Below you will find 10 crystals of space group F-43m. Their elastic constant C44 and phonon-limited resistivity at 300 K were calculated with PBEsol, and the unnamed code was the program used.

```
crystal   C44 (GPa)  resistivity from phonons at 300 K (μΩ cm)
TiNbRhMo         78                                      17.39
TiNbRuMo         79                                      16.14
TaVRuW           89                                      22.56
AlAgPtRu         94                                      24.04
TiNiWMo         100                                      48.28
TaNbRuW         104                                      22.88
TiAlCuIr        108                                      71.59
TiAlIrW         115                                      30.84
TaRuWMo         119                                      40.65
TiIrWMo         122                                      45.52
```

A quick scan shows that the elastic constant C44 ranges from 78 GPa for TiNbRhMo up to 122 GPa for TiIrWMo. As a general pattern, the elastic constant C44 tends to be higher where the phonon-limited resistivity at 300 K is higher. Some crystals may not follow it. Not every pair follows it. Compare TiNiWMo and TiAlIrW: the phonon-limited resistivity at 300 K of TiNiWMo is 48.28 μΩ cm, that of TiAlIrW is 30.84 μΩ cm, but for the elastic constant C44 we find 100 GPa for TiNiWMo and 115 GPa for TiAlIrW, so the elastic constant C44 of TiNiWMo is lower.